Minimum optical phonon frequency and elastic constant C11 of crystals of space group P3m1

The table below gathers 10 crystals of space group P3m1 and gives their minimum optical phonon frequency and elastic constant C11, all calculated with MACE-MPA-0 in MACE 0.3.16.

| crystal | min. optical phonon at Γ (cm⁻¹) | C11 (GPa) |
|---|---|---|
| NbVC | 166 | 375.21 |
| Al3CoCu | 165 | 230.82 |
| CoPdGe | 77 | 156.61 |
| V4GeSnC4 | 52 | 200.16 |
| SrAl2InAs | 48 | 42.66 |
| GaB2P3 | 46 | 160.81 |
| Al6As5P | 46 | 133.09 |
| ZrSi5SnC5 | 37 | 265.75 |
| Ni2Ir5Si2Ge2 | 36 | 300.87 |
| ZnCd2SnO4 | 10 | 83.98 |

In this set of crystals, the minimum optical phonon frequency does not appear to depend in any clear way on the elastic constant C11. Of all the crystals listed, NbVC has the highest minimum optical phonon frequency, namely 166 cm⁻¹, and ZnCd2SnO4 the lowest, namely 10 cm⁻¹.